We calculate the density of states near the Fermi level and work function of 8 films with (010) faces with BLYP in Quantum ESPRESSO, and the following table reports the results. All structures enter these calculations after a prior relaxation with PBEsol.

```
crystal        crystal structure                     film  DOS within 0.2 eV of the Fermi level (states/eV per atom)  work function (eV)
Ta2NbMo3(010)                  –  14 Å, Nb at the surface                                                      0.776               4.169
Ag3SO3(010)                    –    9 Å, S at the surface                                                      0.385               5.514
WMoSi4(010)                 Cmmm                   15.6 Å                                                      0.275               4.119
Ag3O4(010)                     –    9 Å, O at the surface                                                      0.603               5.955
Ta2WMo3(010)                   –   14 Å, W at the surface                                                      0.679               4.240
Ni2SiGe(010)              Pmc2_1                   16.9 Å                                                      0.420               4.079
TiTa2Mo3(010)                  –  14 Å, Ti at the surface                                                      0.969               4.100
TaMo(010)                      –  14 Å, Ta at the surface                                                      0.767               4.263
```

The data reveal no systematic link between the work function and the density of states near the Fermi level. If we separate the 4 crystals that contain tantalum from the rest, their mean density of states near the Fermi level is 0.798 states/eV per atom, against 0.421 states/eV per atom for the remainder. Ta2NbMo3(010) and WMoSi4(010) have nearly the same work function, 4.169 eV and 4.119 eV, yet their density of states near the Fermi level differs clearly: 0.776 states/eV per atom against 0.275 states/eV per atom.